This table summarises the band gaps of 7 crystals that contain gallium. The values are not measured but were calculated with PBE+D3(BJ) in GPAW. The structures used here are those obtained from a previous relaxation with PBE. Of the quantities listed, only the mean atomic mass is independent of the calculations, since it is fixed by the formula.

| crystal | structure | mean atomic mass (u) | band gap (eV) |
|---|---|---|---|
| AlGa2InSb4 | Pmm2 | 96.04 | 0.00 |
| GaIn2As2N | Imm2 | 77.20 | 0.00 |
| GaInAsP | R3m | 72.61 | 0.18 |
| Ga3InAs2P2 | Fmm2 | 66.97 | 0.47 |
| AlGaIn2As2N2 | P2 | 63.03 | 0.00 |
| GaAlP2 | P3m1 | 39.66 | 1.57 |
| Al2GaN3 | Immm | 27.62 | 2.52 |

Of the crystals in the table, 4 contain arsenic. Their mean band gap is 0.16 eV, while that of the remaining crystals is 1.36 eV. The mean atomic mass and the band gap move in opposite directions in most cases, though not in every pair of crystals. GaInAsP departs from this trend. Its mean atomic mass is higher than that of AlGaIn2As2N2 (72.61 u against 63.03 u), yet its band gap is larger (0.18 eV against 0.00 eV). As a rule, PBE+D3(BJ) gives band gaps that are smaller than measured. A calculation of this type says nothing about whether a given crystal can be made, and some of those listed here exist only on paper.